## Surface energy, work function, mean nearest-neighbour distance and density of states near the Fermi level of films with (010) faces that contain nitrogen

Below are 14 films with (010) faces that contain nitrogen. For each, the table gives surface energy, work function, mean nearest-neighbour distance and density of states near the Fermi level, calculated with PBEsol in the unnamed code.

| crystal | crystal structure | film | surface energy (J/m²) | work function (eV) | mean nearest-neighbour distance (Å) | DOS within 0.2 eV of the Fermi level (states/eV per atom) |
|---|---|---|---|---|---|---|
| Nb2Cr2CN(010) | P2_1/m | 9.1 Å | 3.3 | 4.0 | 2.01 | 0.689 |
| Nb2WCN2(010) | Amm2 | 5.9 Å | 3.1 | 4.2 | 2.10 | 0.522 |
| HfTi2NbN4(010) | C2/m | 4.6 Å | 3.0 | 3.5 | 2.08 | 0.642 |
| ZrTi3N4(010) | C2/m | 6.1 Å | 2.9 | 3.2 | 2.01 | 0.486 |
| CrW2MoN4(010) | Cm | 4.2 Å | 2.5 | 4.4 | 2.01 | 0.635 |
| TiNb2N3(010) | Cmcm | 22.9 Å | 2.4 | 3.7 | 2.14 | 0.400 |
| TiMo3N2(010) | Imm2 | 8.4 Å | 2.2 | 3.9 | 2.04 | 0.606 |
| TaWN2(010) | Cm | 4.5 Å | 1.6 | 3.8 | 1.96 | 0.307 |
| HfTiNbN3(010) | Imm2 | 4.4 Å | 1.6 | 2.8 | 2.13 | 0.508 |
| ZrTiNbN3(010) | Imm2 | 8.8 Å | 1.5 | 2.7 | 2.13 | 0.385 |
| Ta2WMoN4(010) | Cm | 7.6 Å | 1.4 | 4.0 | 1.99 | 0.454 |
| Zr2Ti2VN5(010) | Imm2 | 6.5 Å | 1.4 | 2.8 | 2.08 | 0.520 |
| BaN2(010) | C2/c | 8.7 Å | 0.7 | 1.8 | 1.69 | 0.531 |
| Ba6NO3F2(010) | C2/m | 17.6 Å | 0.4 | 2.1 | 2.62 | 0.262 |

Look at surface energy and work function side by side. A higher surface energy usually comes with a larger work function. One exception is ZrTi3N4(010) compared with Ta2WMoN4(010). The surface energy of ZrTi3N4(010) is higher (2.9 J/m² against 1.4 J/m²). Its work function, 3.2 eV, is still smaller than the 4.0 eV of Ta2WMoN4(010). Compare the two ends. CrW2MoN4(010) shows the largest work function, 4.4 eV. BaN2(010) shows the smallest work function, 1.8 eV.